# Phonon-limited resistivity at 300 K, Young's modulus, electron mean free path at 300 K and product of resistivity and mean free path for a set of crystals that contain titanium

We report the phonon-limited resistivity at 300 K, Young's modulus, electron mean free path at 300 K and product of resistivity and mean free path of 13 crystals that contain titanium, calculated at the PBEsol level with the unnamed plane-wave code.

| crystal | structure | resistivity from phonons at 300 K (μΩ cm) | Young's modulus (GPa) | electron mean free path at 300 K (nm) | resistivity × mean free path (×10⁻¹⁶ Ω m²) |
|---|---|---|---|---|---|
| YTiSn | P4/nmm | 61.1 | 97.3 | 3.6 | 20.239 |
| Ti3Mo2 | R-3m | 46.7 | 154.8 | 2.1 | 8.674 |
| TiTaMo | P3m1 | 26.4 | 168.9 | 3.7 | 7.925 |
| TiTaW2 | P4/mmm | 12.2 | 181.9 | 4.5 | 4.705 |
| TiTaW2 | Heusler | 10.8 | 190.2 | 5.0 | 4.668 |
| TiCu4Ir | F-43m | 42.6 | 200.9 | 3.3 | 11.168 |
| TiNbAl4 | Amm2 | 16.7 | 212.2 | 10.0 | 15.509 |
| Ti3CdN | Pm-3m | 53.6 | 227.0 | 2.9 | 13.035 |
| TiTaRuW | F-43m | 9.3 | 228.1 | 14.1 | 11.620 |
| TiVSi4 | F222 | 14.2 | 316.3 | 15.2 | 18.859 |
| TiTaCN | P3m1 | 22.6 | 415.9 | 7.9 | 15.119 |
| Hf2TiC2N | P-3m1 | 11.1 | 477.9 | 14.1 | 14.955 |
| TiNb2N3 | P-6m2 | 33.9 | 496.1 | 7.6 | 20.159 |

The Young's modulus ranges from 97.3 GPa for YTiSn to 496.1 GPa for TiNb2N3. As a general tendency, the electron mean free path at 300 K is longer in crystals whose Young's modulus is higher. The trend does not hold for Ti3CdN and TiTaW2 (P4/mmm). Although Ti3CdN has the higher Young's modulus (227.0 GPa versus 181.9 GPa), its electron mean free path at 300 K of 2.9 nm is shorter than the 4.5 nm of TiTaW2 (P4/mmm).